**On the minimum optical phonon frequency and bulk modulus of crystals of space group Pmn2_1**

We calculated the minimum optical phonon frequency and bulk modulus of 16 crystals of space group Pmn2_1 with PET-MAD-S 1.6 in UPET. The table reports the results. Unlike the other columns, the mean atomic mass requires no calculation beyond the formula.

```
crystal    min. optical phonon at Γ (cm⁻¹)  mean atomic mass (u)  bulk modulus (GPa)
NbMoO4                              102.30                 42.14                 223
TaIrSi2                              68.09                107.33                 213
ZrTiN                               101.51                 51.03                 182
HfPtSi2                              75.53                107.44                 160
IrAsS                               112.46                 99.73                 152
ZrHfSiGe                            102.97                 92.61                 128
OsTeSe                              106.43                132.27                 127
YNbSi2                              124.15                 59.50                 118
Pd2SiSn                              81.26                 89.91                 113
ZrPtGe2                              48.26                107.89                 111
CuAgPdSn                             49.57                 99.14                 106
GeSn2C                               56.51                 80.52                  78
ZnAg2SnS4                            27.47                 66.01                  57
GePb2C                               36.26                124.76                  56
In2TeS                               33.18                 97.32                  26
LiBiPCl                              47.49                 70.59                  22
```

Among these crystals, YNbSi2 reaches the highest minimum optical phonon frequency. The crystal with the lowest minimum optical phonon frequency is ZnAg2SnS4. As a rule, a higher minimum optical phonon frequency goes with a higher bulk modulus, though the rule need not hold for every pair. One exception is YNbSi2. Its minimum optical phonon frequency of 124.15 cm⁻¹ exceeds the 68.09 cm⁻¹ of TaIrSi2, but its bulk modulus (118 GPa) is lower than that of TaIrSi2 (213 GPa). Similar minimum optical phonon frequencies need not mean similar bulk moduli. For NbMoO4 and ZrHfSiGe the minimum optical phonon frequency is 102.30 cm⁻¹ and 102.97 cm⁻¹, while the bulk modulus is 223 GPa and 128 GPa.